## Crystals of space group P-3m1: volume per atom and density

For 13 crystals of space group P-3m1, the volume per atom and density were computed at the PBE level in VASP and are listed here. The column for mean atomic mass came from the formula alone, not from the calculations.

```json
[
  {"crystal": "MgH2O2", "mean atomic mass (u)": 11.66, "volume per atom (Å³)": 8.3, "density (g/cm³)": 2.3},
  {"crystal": "Mg2BeS3", "mean atomic mass (u)": 25.63, "volume per atom (Å³)": 15.9, "density (g/cm³)": 2.7},
  {"crystal": "SiP7", "mean atomic mass (u)": 30.61, "volume per atom (Å³)": 16.5, "density (g/cm³)": 3.1},
  {"crystal": "Be2SbP3", "mean atomic mass (u)": 38.78, "volume per atom (Å³)": 17.4, "density (g/cm³)": 3.7},
  {"crystal": "Cs2B3", "mean atomic mass (u)": 59.65, "volume per atom (Å³)": 21.6, "density (g/cm³)": 4.6},
  {"crystal": "Zn3Br2", "mean atomic mass (u)": 71.19, "volume per atom (Å³)": 25.1, "density (g/cm³)": 4.7},
  {"crystal": "ZrIn2Te2", "mean atomic mass (u)": 115.21, "volume per atom (Å³)": 31.2, "density (g/cm³)": 6.1},
  {"crystal": "Ga3BSb2", "mean atomic mass (u)": 77.25, "volume per atom (Å³)": 20.8, "density (g/cm³)": 6.2},
  {"crystal": "Ni3H2", "mean atomic mass (u)": 35.62, "volume per atom (Å³)": 7.3, "density (g/cm³)": 8.1},
  {"crystal": "Ni3Cu2", "mean atomic mass (u)": 60.63, "volume per atom (Å³)": 11.3, "density (g/cm³)": 8.9},
  {"crystal": "RbW2", "mean atomic mass (u)": 151.05, "volume per atom (Å³)": 25.2, "density (g/cm³)": 9.9},
  {"crystal": "Hf4F3", "mean atomic mass (u)": 110.14, "volume per atom (Å³)": 17.2, "density (g/cm³)": 10.7},
  {"crystal": "Pt3P2", "mean atomic mass (u)": 129.44, "volume per atom (Å³)": 16.1, "density (g/cm³)": 13.3}
]
```

The highest density in the table was found for Pt3P2, at 13.3 g/cm³. The lowest density was that of MgH2O2, at 2.3 g/cm³. On the whole, the mean atomic mass tended to be higher where the density was higher.

An exception to this was found in Ni3H2 compared with Zn3Br2: 8.1 g/cm³ against 4.7 g/cm³ for the density, which is higher for Ni3H2, but 35.62 u against 71.19 u for the mean atomic mass, which is lower for Ni3H2. Although the atoms of Zn3Br2 were heavier, it was the less dense of the two, because they took up more room: 25.1 Å³ per atom against 7.3 Å³ for Ni3H2. Densities calculated with PBE are usually slightly too low, because its volumes are slightly larger than measured.